Calculated formation energy, effective hole mass and band gap of crystals of three elements

For 8 crystals of three elements, the table gives the formation energy, effective hole mass and band gap as obtained from r2SCAN+D3(BJ)-ATM calculations carried out with the unnamed code.

```
crystal    structure  formation energy (eV/atom)  hole mass (mₑ)  band gap (eV)
GaInF6           R-3                      -2.871            3.09          5.554
Na3LiH4        Pm-3m                      -0.320            1.06          4.149
ZnSn3O4         Fmm2                      -1.339            1.03          1.502
W4Te3Se5          Pm                      -0.404            1.08          1.040
MoTeSe          Pnma                      -0.515            1.24          1.015
In4AsP3         P3m1                      -0.358            0.17          0.806
Ag8SO3         F-43m                      -0.085            0.54          0.649
Te2H16C11        P-1                      -0.041            1.15          0.538
```

There is a general tendency in the table for the formation energy to be lower when the band gap is larger. The trend does not hold for Na3LiH4 and MoTeSe. With 4.149 eV, Na3LiH4 has the larger band gap (against 1.015 eV for MoTeSe), but its formation energy is higher: -0.320 eV/atom against -0.515 eV/atom. Averaged over the 3 crystals that contain tellurium, the band gap is 0.864 eV. For the remaining crystals the mean is 2.532 eV.